I calculated the mean nearest-neighbour distances of 8 crystals of space group P-31c with PBEsol, using VASP, and collected the results in the following table. The mean atomic mass in the table was not a result of the calculations but followed directly from the formula of each crystal.

| crystal | mean atomic mass (u) | mean nearest-neighbour distance (Å) |
|---|---|---|
| PbSbAsO6 | 55.5 | 1.957 |
| LiGaPdCl6 | 44.0 | 2.400 |
| CaLiAlF6 | 20.9 | 1.888 |
| Ti2Te3 | 95.7 | 2.740 |
| LiGaPtCl6 | 53.8 | 2.415 |
| V2Te3 | 96.9 | 2.698 |
| LiGaNiCl6 | 38.7 | 2.391 |
| Fe2Te3 | 98.9 | 2.523 |

When the crystals were compared, those with a larger mean nearest-neighbour distance mostly also had a higher mean atomic mass. This did not hold for LiGaPdCl6 and PbSbAsO6. The mean nearest-neighbour distance of LiGaPdCl6 was larger, 2.400 Å against 1.957 Å, yet its mean atomic mass was lower, 44.0 u against 55.5 u. The series LiGaNiCl6 2.391 Å, LiGaPdCl6 2.400 Å, LiGaPtCl6 2.415 Å replaced one element by the member below it in the same group, and each replacement raised the mean nearest-neighbour distance.